### Calculated minimum direct gap, density and mean nearest-neighbour distance of crystals of four elements

The table holds minimum direct gap, density and mean nearest-neighbour distance for 7 crystals of four elements. The values come from PBE+U+D3(BJ)-ATM calculations run in the unnamed plane-wave code. Unlike the other columns, the mean atomic mass needs no calculation beyond the formula.

| crystal | minimum direct gap (eV) | density (g/cm³) | mean atomic mass (u) | mean nearest-neighbour distance (Å) |
|---|---|---|---|---|
| BaSc2ZrO6 (R32) | 3.1 | 5.21 | 41.45 | 2.0638 |
| BaSc2HfO6 (R32) | 2.9 | 6.32 | 50.17 | 2.0620 |
| BaSc2SnO6 (R32) | 1.3 | 5.43 | 44.19 | 2.0573 |
| BaSc2TiO6 (R32) | 2.4 | 4.67 | 37.11 | 1.9845 |
| ScInCu2O4 (P-3m1) | 1.8 | 5.43 | 43.86 | 1.9348 |
| ScGaCu2O4 (P-3m1) | 2.2 | 5.27 | 38.22 | 1.9169 |
| ScAlCu2O4 (P-3m1) | 2.9 | 4.76 | 32.88 | 1.9090 |

Where the mean atomic mass is higher, the density is mostly higher too. BaSc2ZrO6 and ScGaCu2O4 do not fit. The mean atomic mass is higher for BaSc2ZrO6 (41.45 u against 38.22 u), while the density of BaSc2ZrO6 is lower (5.21 g/cm³ against 5.27 g/cm³). Density equals mean atomic mass over volume per atom. In units of u and Å³ this ratio must be multiplied by 1.6605 to give g/cm³. Replacing one element by the next one down its group raises the density each time: ScAlCu2O4 4.76 g/cm³, ScGaCu2O4 5.27 g/cm³, ScInCu2O4 5.43 g/cm³.